For 13 point defects in crystals that contain oxygen, the change in volume per atom, distance to the site's neighbours and substitution energy given below were calculated with PET-OMat-S in UPET 0.3.1.

| crystal | crystal structure | defect | change in volume (%) | mean distance to neighbours (Å) | substitution energy (eV) |
|---|---|---|---|---|---|
| ZrO2 | P4_2/nmc | Ti-doped, cell of 24 atoms | -2.38 | 1.8841 | 1.49 |
| AlGaIn2O6 | R3 | Pb-doped, cell of 40 atoms | 6.34 | 2.3073 | 6.39 |
| ZrTi2Pb3O9 | P4mm | Bi-doped, cell of 30 atoms | -3.21 | 2.3326 | 0.97 |
| Zr3HfO8 | I-42m | Nb-doped, cell of 48 atoms | -0.62 | 1.9427 | 2.81 |
| Ba2ZrTiO6 | Fm-3m | Pb-doped, cell of 40 atoms | -0.49 | 2.9062 | 4.04 |
| LiNbO3 | R3c | H-doped, cell of 70 atoms | 0.28 | 2.3798 | 2.22 |
| SiCO4 | C222_1 | Al-doped, cell of 24 atoms | 14.35 | 1.7411 | -3.81 |
| SnSiO4 | P-42_1m | Bi-doped, cell of 24 atoms | 3.63 | 2.1939 | 3.17 |
| MgZnO2 | P4/mmm | In-doped, cell of 32 atoms | 3.99 | 2.2293 | 4.35 |
| TiO2 | Pnma | Er-doped, cell of 24 atoms | 2.17 | 2.1525 | 0.93 |
| SrTiO3 | cubic perovskite | Ba-doped, cell of 40 atoms | 0.88 | 2.8330 | 0.43 |
| ZrTiO4 | I-4m2 | Hf-doped, cell of 30 atoms | -0.31 | 2.0716 | -0.39 |
| ZrHf3O8 | Amm2 | Sc-doped, cell of 24 atoms | 0.41 | 2.1071 | 2.78 |

No crystal in the table exceeds Al-doped SiCO4 in change in volume per atom, at 14.35 %, and none falls below Bi-doped ZrTi2Pb3O9, at -3.21 %. Across the table, the substitution energy varies without evident dependence on the change in volume per atom.

Each defect is neutral, and its energy counts atoms as exchanged with the pure elements.